# Minimum direct gaps of crystals of space group Pmm2 that contain oxygen

This memo covers 11 crystals of space group Pmm2 that contain oxygen. Their minimum direct gaps come from LDA calculations run in SIESTA and are given in the table that follows. The mean atomic mass in the table is not a calculated result. It follows directly from the formula.

| crystal | mean atomic mass (u) | minimum direct gap (eV) |
|---|---|---|
| BaZr2PbO6 | 62.3 | 3.539 |
| BaSrZr2O6 | 50.3 | 3.419 |
| BaHf2SnO6 | 70.9 | 3.204 |
| BaZr2SnO6 | 53.4 | 3.001 |
| SrTiSnPbO6 | 55.7 | 2.710 |
| Ta2O5 | 63.1 | 2.559 |
| LiZr2BiO6 | 49.4 | 2.403 |
| TaNbO5 | 50.6 | 2.344 |
| BaSrTi2O6 | 41.7 | 2.062 |
| Zr2HfTiO8 | 44.7 | 1.779 |
| TaPb2BiO6 | 90.0 | 1.357 |

The largest minimum direct gap in the table belongs to BaZr2PbO6, and the smallest minimum direct gap belongs to TaPb2BiO6. The mean atomic mass and the minimum direct gap of these crystals do not follow each other in any clear way. For the 5 crystals that contain barium, the mean minimum direct gap comes to 3.045 eV. For all others it comes to 2.192 eV.